Calculated substitution energy and distance to the site's neighbours for zinc-doped crystals

This table reports the substitution energy and distance to the site's neighbours of 8 zinc-doped crystals, calculated with r2SCAN using the unnamed code.

```
crystal  crystal structure                      defect  substitution energy (eV)  mean distance to neighbours (Å)
MoN               P6_3/mmc  Zn-doped, cell of 32 atoms                     1.304                            2.251
WSi2                I4/mmm  Zn-doped, cell of 48 atoms                     0.928                            2.630
InAgS2               I-42d  Zn-doped, cell of 32 atoms                     0.781                            2.335
TiO2              I4_1/amd  Zn-doped, cell of 30 atoms                     9.808                            2.040
ZrO2                P2_1/c  Zn-doped, cell of 24 atoms                    10.926                            2.200
NiSi2             fluorite  Zn-doped, cell of 24 atoms                     3.241                            2.447
AlN            zinc blende  Zn-doped, cell of 54 atoms                     4.787                            2.003
Ta2GaC            P6_3/mmc  Zn-doped, cell of 32 atoms                     0.405                            2.959
```

There is a general tendency for the substitution energy to be lower where the distance to the site's neighbours is larger. One deviation concerns Zn-doped ZrO2 and Zn-doped AlN, where the distance to the site's neighbours is larger for Zn-doped ZrO2 (2.200 Å, compared with 2.003 Å for Zn-doped AlN) but the substitution energy of Zn-doped ZrO2 (10.926 eV) is higher than that of Zn-doped AlN (4.787 eV). Defect energies are for neutral defects, with atoms exchanged with the pure elements.